For 17 crystals of space group I-4m2 I ran LDA calculations in VASP 6.6.1. The table shows the resulting mean nearest-neighbour distance, density and formation energy. I didn't compute the mean atomic mass. It is simply worked out from the formula.

```
crystal,mean nearest-neighbour distance (Å),mean atomic mass (u),density (g/cm³),formation energy (eV/atom)
AlIn6Sb7,2.7687,112.02,5.64,-0.0828
Ga2InSb3,2.6615,103.26,5.77,-0.0934
RbMg2AsSe,2.6423,57.59,3.11,-0.7376
GaGeSbS4,2.5258,56.05,4.68,-0.3429
CaMoSe2Cl,2.5228,65.88,4.35,-0.9387
Ga2InAs3,2.4688,79.84,5.57,-0.2604
Si2Ge3Sn,2.4438,65.46,4.68,0.0660
Ga3As2P,2.3887,65.00,5.08,-0.3419
Ga2InP3,2.3758,57.86,4.52,-0.3267
Hf4CN,2.2029,123.33,13.34,-1.1051
Hf2Ti2CN,2.1304,79.79,9.52,-1.0860
HfSeSN2,2.0889,63.51,6.99,-0.3722
Ti4CN,2.0437,36.25,4.84,-1.1346
BaTiV2O8,1.8130,34.59,4.41,-2.7510
YNbSiGeO8,1.7566,34.21,5.08,-3.0296
HfTiSiGeO8,1.7353,37.92,6.07,-3.1105
ScTaSi2O8,1.6940,34.17,5.58,-3.3771
```

In general, the mean nearest-neighbour distance and the formation energy go up together here. Where the mean nearest-neighbour distance is larger, the formation energy tends to be higher too. One case that doesn't fit is RbMg2AsSe compared with Si2Ge3Sn. The mean nearest-neighbour distance of RbMg2AsSe is 2.6423 Å and that of Si2Ge3Sn is 2.4438 Å, but the formation energy of RbMg2AsSe (-0.7376 eV/atom) is lower than the 0.0660 eV/atom of Si2Ge3Sn. A further case is CaMoSe2Cl against Ga2InP3. Although CaMoSe2Cl has the larger mean nearest-neighbour distance (2.5228 Å vs. 2.3758 Å), the formation energy of CaMoSe2Cl is lower than that of Ga2InP3, -0.9387 eV/atom vs. -0.3267 eV/atom. In the series Ga2InP3 2.3758 Å, Ga2InAs3 2.4688 Å, Ga2InSb3 2.6615 Å, where only one element changes down a group, the mean nearest-neighbour distance increases each time. I get the largest mean nearest-neighbour distance for AlIn6Sb7, 2.7687 Å, and the smallest mean nearest-neighbour distance for ScTaSi2O8, 1.6940 Å.